## Maximum zone-centre phonon frequency without LO shift and elastic constant C33 for crystals of space group P-6m2

The table below gives calculated maximum zone-centre phonon frequency without LO shift and elastic constant C33 for 14 crystals of space group P-6m2, obtained with PET-MAD-S 1.6 as implemented in UPET.

```
crystal    max. phonon at Γ, no LO shift (cm⁻¹)  C33 (GPa)
Hf2Mo2CN3                                570.84     598.16
WMo3N4                                   610.22     549.72
ZrHf2NbN4                                660.07     535.75
Zr2HfNbN4                                664.34     533.79
HfInN2F                                  767.35     490.01
TiWPC                                    593.11     381.74
Pt4GeSn                                  221.23     282.78
Mg2MoP2F                                 606.56     196.99
ZrHf5                                    148.17     192.06
TiTaAl6                                  385.31     177.01
Sr2Y2P2C                                 415.53      93.29
BaAlSn                                   294.96      56.53
LiIn2TlC2                               1453.54      50.67
Na2BrN                                  1455.28      47.17
```

Sorting by elastic constant C33 does not bring the values of maximum zone-centre phonon frequency without LO shift into any recognisable order. Of the crystals listed, ZrHf5 has the lowest maximum zone-centre phonon frequency without LO shift (148.17 cm⁻¹) and Na2BrN the highest (1455.28 cm⁻¹).